For 10 crystals that contain lead, band gap and effective hole mass were calculated with MS2, using VASP. The crystal structures were relaxed beforehand with PBE.

| crystal | structure | band gap (eV) | hole mass (mₑ) |
|---|---|---|---|
| SnPbO3 | I4/m | 1.5 | 3.161 |
| HfPbO3 | I4/m | 2.5 | 1.190 |
| PbTiO3 | I4/m | 2.6 | 1.180 |
| PbZrO3 | I4/m | 2.4 | 1.144 |
| LuTaPb2O6 | R3 | 1.8 | 1.042 |
| Ti2GePbO6 | I4mm | 2.0 | 0.851 |
| Pb7SeS6 | R3m | 1.0 | 0.763 |
| Pb2SeS | P3m1 | 1.4 | 0.360 |
| Pb5Te2SeS2 | I4mm | 0.7 | 0.326 |
| MgPbSeS | Pmm2 | 0.4 | 0.302 |

Crystals with a larger band gap mostly have a larger effective hole mass as well. PbZrO3 does not fit this trend. Its band gap is larger than that of SnPbO3 (2.4 eV against 1.5 eV), yet its effective hole mass is smaller (1.144 mₑ against 3.161 mₑ).